Table of distance to the site's neighbours, substitution energy and change in volume per atom for niobium-doped crystals

Each row is one of 15 niobium-doped crystals. The columns give the distance to the site's neighbours, substitution energy and change in volume per atom. These are calculated values, obtained with MACE-MPA-0 in MACE.

```
crystal,crystal structure,defect,mean distance to neighbours (Å),substitution energy (eV),change in volume (%)
CrCo2Si,Heusler,"Nb-doped, cell of 32 atoms",2.50,-0.087,1.615
VFe2N3,P3m1,"Nb-doped, cell of 24 atoms",2.07,0.277,1.357
SiGe,zinc blende,"Nb-doped, cell of 54 atoms",2.53,2.513,0.950
TiSi2,Fddd,"Nb-doped, cell of 36 atoms",2.69,0.025,0.656
TaFe2,cubic Laves,"Nb-doped, cell of 24 atoms",2.87,0.186,0.203
Ag,fcc,"Nb-doped, cell of 27 atoms",2.94,1.646,0.183
LuTaO4,P2/c,"Nb-doped, cell of 24 atoms",2.04,1.074,0.130
Ta3Sn,Pm-3n,"Nb-doped, cell of 32 atoms",3.08,-0.184,0.069
Au,fcc,"Nb-doped, cell of 27 atoms",2.91,0.142,-0.054
HfTiN2,P4/mmm,"Nb-doped, cell of 32 atoms",2.24,1.481,-0.311
Al,Immm,"Nb-doped, cell of 48 atoms",2.82,-1.191,-0.567
ZrN,rock salt,"Nb-doped, cell of 32 atoms",2.32,1.478,-0.572
Cu2ZnSnS4,I-4,"Nb-doped, cell of 32 atoms",2.35,-1.115,-0.617
Ba2ZrSnO6,P4/mmm,"Nb-doped, cell of 40 atoms",2.04,1.406,-0.718
PbTe,rock salt,"Nb-doped, cell of 32 atoms",2.98,1.530,-1.492
```

Knowing the substitution energy of a crystal here does not help predict its change in volume per atom. Of the crystals listed, 3 contain silicon. On average their change in volume per atom is 1.074 %. The other crystals average -0.199 %. All defects carry no charge. Atoms are exchanged with the pure elements when computing the energies.